The mean nearest-neighbour distance, maximum zone-centre phonon frequency without LO shift, formation energy and density of crystals of three elements

Below are calculated mean nearest-neighbour distance, maximum zone-centre phonon frequency without LO shift, formation energy and density for 18 crystals of three elements. The calculations used PET-OMat-S and ran in UPET 0.3.1.

```json
[
  {"crystal": "Ca2SbCl (P3m1)", "mean nearest-neighbour distance (Å)": 2.912, "max. phonon at Γ, no LO shift (cm⁻¹)": 229.82, "formation energy (eV/atom)": -1.5361, "density (g/cm³)": 2.83},
  {"crystal": "SrPtAs (P6_3/mmc)", "mean nearest-neighbour distance (Å)": 2.779, "max. phonon at Γ, no LO shift (cm⁻¹)": 201.82, "formation energy (eV/atom)": -1.0029, "density (g/cm³)": 8.18},
  {"crystal": "ZnCr2S4 (spinel)", "mean nearest-neighbour distance (Å)": 2.372, "max. phonon at Γ, no LO shift (cm⁻¹)": 367.62, "formation energy (eV/atom)": -0.7753, "density (g/cm³)": 3.91},
  {"crystal": "VCrS4 (Cmmm)", "mean nearest-neighbour distance (Å)": 2.318, "max. phonon at Γ, no LO shift (cm⁻¹)": 367.52, "formation energy (eV/atom)": -0.5864, "density (g/cm³)": 3.62},
  {"crystal": "Al2GaP3 (Imm2)", "mean nearest-neighbour distance (Å)": 2.383, "max. phonon at Γ, no LO shift (cm⁻¹)": 431.44, "formation energy (eV/atom)": -0.5588, "density (g/cm³)": 2.87},
  {"crystal": "Cs2PdAs2 (Cmcm)", "mean nearest-neighbour distance (Å)": 2.927, "max. phonon at Γ, no LO shift (cm⁻¹)": 280.48, "formation energy (eV/atom)": -0.5004, "density (g/cm³)": 4.84},
  {"crystal": "TaMo2Si6 (C222)", "mean nearest-neighbour distance (Å)": 2.551, "max. phonon at Γ, no LO shift (cm⁻¹)": 417.18, "formation energy (eV/atom)": -0.4480, "density (g/cm³)": 7.18},
  {"crystal": "Li2SnPb (Heusler)", "mean nearest-neighbour distance (Å)": 3.045, "max. phonon at Γ, no LO shift (cm⁻¹)": 255.79, "formation energy (eV/atom)": -0.3229, "density (g/cm³)": 6.49},
  {"crystal": "Li6SbN (P-6m2)", "mean nearest-neighbour distance (Å)": 2.254, "max. phonon at Γ, no LO shift (cm⁻¹)": 568.98, "formation energy (eV/atom)": -0.3131, "density (g/cm³)": 2.52},
  {"crystal": "Co3Ni4Ge4 (P3m1)", "mean nearest-neighbour distance (Å)": 2.367, "max. phonon at Γ, no LO shift (cm⁻¹)": 312.58, "formation energy (eV/atom)": -0.1824, "density (g/cm³)": 8.57},
  {"crystal": "BeSiN2 (P-6m2)", "mean nearest-neighbour distance (Å)": 1.694, "max. phonon at Γ, no LO shift (cm⁻¹)": 1015.42, "formation energy (eV/atom)": -0.1741, "density (g/cm³)": 2.78},
  {"crystal": "AlCoCu2 (Immm)", "mean nearest-neighbour distance (Å)": 2.456, "max. phonon at Γ, no LO shift (cm⁻¹)": 334.07, "formation energy (eV/atom)": -0.1344, "density (g/cm³)": 7.42},
  {"crystal": "Ni4WMo (C2/m)", "mean nearest-neighbour distance (Å)": 2.552, "max. phonon at Γ, no LO shift (cm⁻¹)": 269.61, "formation energy (eV/atom)": -0.0878, "density (g/cm³)": 11.54},
  {"crystal": "Fe2Co3Ni3 (R-3m)", "mean nearest-neighbour distance (Å)": 2.400, "max. phonon at Γ, no LO shift (cm⁻¹)": 246.84, "formation energy (eV/atom)": 0.0575, "density (g/cm³)": 8.63},
  {"crystal": "VSiC2 (P6_3mc)", "mean nearest-neighbour distance (Å)": 1.915, "max. phonon at Γ, no LO shift (cm⁻¹)": 753.23, "formation energy (eV/atom)": 0.0840, "density (g/cm³)": 3.85},
  {"crystal": "Ag3Au3Sb2 (R3m)", "mean nearest-neighbour distance (Å)": 2.921, "max. phonon at Γ, no LO shift (cm⁻¹)": 117.58, "formation energy (eV/atom)": 0.0959, "density (g/cm³)": 11.97},
  {"crystal": "Nb3Si3C5 (Cm)", "mean nearest-neighbour distance (Å)": 1.940, "max. phonon at Γ, no LO shift (cm⁻¹)": 856.95, "formation energy (eV/atom)": 0.1404, "density (g/cm³)": 5.85},
  {"crystal": "Ru2SiGe3 (P3m1)", "mean nearest-neighbour distance (Å)": 2.461, "max. phonon at Γ, no LO shift (cm⁻¹)": 287.78, "formation energy (eV/atom)": 0.1635, "density (g/cm³)": 7.19}
]
```

At the top for maximum zone-centre phonon frequency without LO shift stands BeSiN2, with 1015.42 cm⁻¹. At the bottom stands Ag3Au3Sb2, with 117.58 cm⁻¹. The maximum zone-centre phonon frequency without LO shift and the mean nearest-neighbour distance tend to move in opposite directions. Where the maximum zone-centre phonon frequency without LO shift is higher, the mean nearest-neighbour distance is usually smaller. The tendency does not hold for TaMo2Si6 and Co3Ni4Ge4. With 417.18 cm⁻¹ against 312.58 cm⁻¹, TaMo2Si6 has the higher maximum zone-centre phonon frequency without LO shift, but with 2.551 Å against 2.367 Å, its mean nearest-neighbour distance is larger. Split the table in two. The 5 crystals that contain silicon average 666.11 cm⁻¹ in maximum zone-centre phonon frequency without LO shift, the rest 306.47 cm⁻¹.